# Comparing formation energy and elastic constant C44 in crystals that contain oxygen

The table below collects the formation energy and elastic constant C44 for 9 crystals that contain oxygen, computed with PBE+D3(BJ) in VASP.

| crystal | formation energy (eV/atom) | C44 (GPa) |
|---|---|---|
| CuO (P4_2/mmc) | -0.56 | 7.8 |
| Ge2CO2 (I-4m2) | -0.71 | 19.2 |
| CoAg2GeO4 (P-3m1) | -0.84 | 3.1 |
| LiBiSO (P4/nmm) | -1.25 | 37.7 |
| WMoS2O2 (P-6m2) | -1.30 | 11.2 |
| MgSn2PbO4 (I4mm) | -1.54 | 2.6 |
| LiInO2 (P4/nmm) | -1.72 | 31.5 |
| YBiS2O (P4/nmm) | -1.85 | 14.3 |
| LuScBr2O2 (P4mm) | -3.00 | 5.0 |

Here the formation energy doesn't say much about the elastic constant C44, and the two don't line up in any clear way. Of all the crystals here, LiBiSO gives the highest elastic constant C44, 37.7 GPa, and MgSn2PbO4 the lowest elastic constant C44, 2.6 GPa.